## Electron affinity, minimum direct gap and ionisation energy of films that contain oxygen

This table holds electron affinity, minimum direct gap and ionisation energy for 7 films that contain oxygen. The calculations used WC as implemented in GPAW 26.7.0. The relaxed structures come from r2SCAN.

```
crystal,crystal structure,film,electron affinity (eV),minimum direct gap (eV),ionisation energy (eV)
TiWO5(100),Pmn2_1,9.4 Å,5.59,1.40,6.562
SiGeO4(100),Cmmm,12.1 Å,5.29,2.72,8.010
ZrGeO4(010),P2_1/c,7.0 Å,4.62,2.77,7.389
TiO2(001),Pnma,13.6 Å,4.12,2.61,6.582
CaWO4(101),I4_1/a,14.2 Å,2.08,3.99,6.069
Li5AlO4(010),Pmmn,12.8 Å,1.46,3.34,4.771
RbO(100),Immm,6.2 Å,1.21,0.83,2.043
```

Across the table, the ionisation energy ranges from 2.043 eV for RbO(100) to 8.010 eV for SiGeO4(100). The ionisation energy and the electron affinity mostly go together: a higher ionisation energy usually means a larger electron affinity. ZrGeO4(010) and TiWO5(100) break the trend. With 7.389 eV, the ionisation energy of ZrGeO4(010) is higher than the 6.562 eV of TiWO5(100). The electron affinity of ZrGeO4(010) is smaller, though: 4.62 eV against 5.59 eV.